## Results for point defects in crystals that contain indium: outward shift of the neighbours, defect formation energy and maximum shift of a host atom

Calculated outward shift of the neighbours, defect formation energy and maximum shift of a host atom are given for 20 point defects in crystals that contain indium. The calculations used PBEsol and were run in the unnamed code.

<table>
<tr><th>crystal</th><th>crystal structure</th><th>defect</th><th>mean outward shift of neighbours (Å)</th><th>defect formation energy (eV)</th><th>max. shift of a host atom (Å)</th></tr>
<tr><td>LaIn2N3</td><td>P-3m1</td><td>La vacancy, cell of 23 atoms</td><td>0.13</td><td>6.629</td><td>0.1</td></tr>
<tr><td>Al3InN4</td><td>P3m1</td><td>N vacancy (site 3 of 4), cell of 31 atoms</td><td>0.00</td><td>5.303</td><td>0.1</td></tr>
<tr><td>GaInAs2</td><td>P3m1</td><td>As vacancy (next to 4 Ga), cell of 31 atoms</td><td>-0.18</td><td>2.860</td><td>0.7</td></tr>
<tr><td>GaIn3P4</td><td>Amm2</td><td>P-on-Ga antisite, cell of 32 atoms</td><td>0.01</td><td>2.358</td><td>0.2</td></tr>
<tr><td>ScInCu</td><td>P6_3/mmc</td><td>In vacancy, cell of 35 atoms</td><td>-0.02</td><td>2.319</td><td>0.3</td></tr>
<tr><td>InCu7O4</td><td>C2/m</td><td>O vacancy (3-fold site), cell of 23 atoms</td><td>-0.21</td><td>2.238</td><td>0.6</td></tr>
<tr><td>GaInAsP</td><td>Pmm2</td><td>Ga-on-As antisite (next to 4 Ga), cell of 24 atoms</td><td>0.01</td><td>1.993</td><td>0.0</td></tr>
<tr><td>Al2Ga2In3Sb7</td><td>R3m</td><td>In vacancy (site 2 of 3), cell of 41 atoms</td><td>-0.52</td><td>1.829</td><td>0.6</td></tr>
<tr><td>GaInP2</td><td>P3m1</td><td>P-on-In antisite, cell of 36 atoms</td><td>-0.11</td><td>1.673</td><td>0.2</td></tr>
<tr><td>In5CuSe8</td><td>F-43m</td><td>Cu-on-In antisite (4-fold site), cell of 28 atoms</td><td>-0.17</td><td>1.665</td><td>0.2</td></tr>
<tr><td>Sc4InN3</td><td>P6_3/mmc</td><td>Sc-on-In antisite, cell of 48 atoms</td><td>0.03</td><td>1.562</td><td>0.1</td></tr>
<tr><td>In2Ru</td><td>Fddd</td><td>In vacancy, cell of 23 atoms</td><td>-0.07</td><td>1.547</td><td>0.7</td></tr>
<tr><td>In4Te3</td><td>R-3m</td><td>In-on-Te antisite (site 2 of 2), cell of 28 atoms</td><td>-0.03</td><td>1.319</td><td>0.2</td></tr>
<tr><td>InAgGeSe4</td><td>I-4</td><td>Ag vacancy, cell of 34 atoms</td><td>-0.19</td><td>1.140</td><td>0.2</td></tr>
<tr><td>Ga3In2P3S3</td><td>Pmm2</td><td>S vacancy (2-fold site), cell of 32 atoms</td><td>-0.36</td><td>1.097</td><td>0.4</td></tr>
<tr><td>In2CdSiAs4</td><td>I-42m</td><td>Cd-on-In antisite, cell of 32 atoms</td><td>-0.02</td><td>0.796</td><td>0.0</td></tr>
<tr><td>GaInSbAs</td><td>P3m1</td><td>In-on-Ga antisite, cell of 36 atoms</td><td>0.13</td><td>0.233</td><td>0.1</td></tr>
<tr><td>In4CuAg</td><td>I422</td><td>Ag-on-Cu antisite, cell of 24 atoms</td><td>0.06</td><td>-0.195</td><td>0.1</td></tr>
<tr><td>In4SbAs2P</td><td>P3m1</td><td>As-on-Sb antisite, cell of 32 atoms</td><td>-0.12</td><td>-0.388</td><td>0.2</td></tr>
<tr><td>GaInO3</td><td>R32</td><td>Ga-on-In antisite, cell of 40 atoms</td><td>-0.12</td><td>-0.686</td><td>0.2</td></tr>
</table>

The maximum shift of a host atom and the outward shift of the neighbours broadly move in opposite directions: a larger maximum shift of a host atom usually comes with a smaller outward shift of the neighbours. A counterexample is the In vacancy in In2Ru against the Ag vacancy in InAgGeSe4: its maximum shift of a host atom is larger (0.7 Å against 0.2 Å), but its outward shift of the neighbours of -0.07 Å is larger than the -0.19 Å of the Ag vacancy in InAgGeSe4.

The same inconsistency appears for the In vacancy in ScInCu relative to the Cu-on-In antisite in In5CuSe8. The In vacancy in ScInCu has the larger maximum shift of a host atom (0.3 Å vs. 0.2 Å), whereas its outward shift of the neighbours is larger (-0.02 Å vs. -0.17 Å). Splitting the table by whether the crystals contain nitrogen gives mean outward shifts of the neighbours of 0.05 Å for those 3 crystals and -0.11 Å for the others. All defects are treated as neutral, with energies for atoms exchanged with the pure elements.